Computed mean nearest-neighbour distance and density of states near the Fermi level of single layers

This table gives computed mean nearest-neighbour distance and density of states near the Fermi level for 10 single layers. The calculations used PBEsol as implemented in GPAW.

```
crystal,mean nearest-neighbour distance (Å),DOS within 0.2 eV of the Fermi level (states/eV per atom)
NbW3O8,2.022,0.1
Nb2SnS6,2.492,0.2
TaSnSe2S2,2.518,0.4
TiSnSe3S,2.528,0.2
Sr2FeI2O2,2.547,0.3
TiMoTe3Se,2.612,0.6
TiSnTe2Se2,2.637,0.4
Ge2Bi2Te,2.684,0.6
ReWTe4,2.698,0.3
NiBi2Te4,2.857,0.7
```

At 2.857 Å, NiBi2Te4 shows the largest mean nearest-neighbour distance of the set. NbW3O8 shows the smallest, with 2.022 Å. We observe a positive trend between the mean nearest-neighbour distance and the density of states near the Fermi level. Exceptions may occur. An exception appears for ReWTe4 and TiMoTe3Se. Their mean nearest-neighbour distances are 2.698 Å and 2.612 Å, so the mean nearest-neighbour distance of ReWTe4 is larger. Their densities of states near the Fermi level are 0.3 states/eV per atom and 0.6 states/eV per atom, so the density of states near the Fermi level of ReWTe4 is lower. A similar mean nearest-neighbour distance does not imply a similar density of states near the Fermi level here. Ge2Bi2Te and ReWTe4 have mean nearest-neighbour distances of 2.684 Å and 2.698 Å but densities of states near the Fermi level of 0.6 states/eV per atom and 0.3 states/eV per atom.